The band gaps of crystals that contain gallium

For 14 crystals that contain gallium, we calculated the band gaps with PBE+D3(BJ), using CP2K, and gathered the results in the table. Before these calculations, the structures had been relaxed with PBEsol. The mean atomic mass is simply worked out from the formula, not calculated like the other properties. These calculations say nothing about whether each crystal can be made in practice. Some of them exist only on paper.

\begin{tabular}{lrrr}
\hline
crystal & structure & band gap (eV) & mean atomic mass (u) \\
\hline
GaInSb2 & P-4m2 & 0.00 & 107.02 \\
GaSb & Pa-3 & 0.00 & 95.74 \\
GaCuSe2 & I-42d & 0.18 & 72.80 \\
AlGaSe3 & Cm & 0.72 & 66.72 \\
Al6GaInAs8 & P1 & 1.26 & 59.11 \\
AlGa2As2P & Pm & 1.11 & 57.87 \\
ZnGaTlO4 & R3m & 0.43 & 57.64 \\
Ga3InP4 & P3m1 & 0.90 & 55.99 \\
GaInN2 & R3m & 0.24 & 53.14 \\
AlGa4AsP4 & Imm2 & 1.50 & 50.47 \\
Al4GaAs2P3 & P1 & 1.59 & 42.04 \\
Al2GaInN4 & Cm & 1.79 & 36.82 \\
Al2GaInO6 & P-3m1 & 2.74 & 33.45 \\
Al4GaP5 & I-4 & 1.68 & 33.25 \\
\hline
\end{tabular}

Here mean atomic mass and band gap pull in opposite directions. Where the mean atomic mass is higher, the band gap is usually smaller. Compare Al6GaInAs8 with GaInN2. Al6GaInAs8 has a higher mean atomic mass, 59.11 u against 53.14 u, and still its band gap, at 1.26 eV, is larger than that of GaInN2, at 0.24 eV.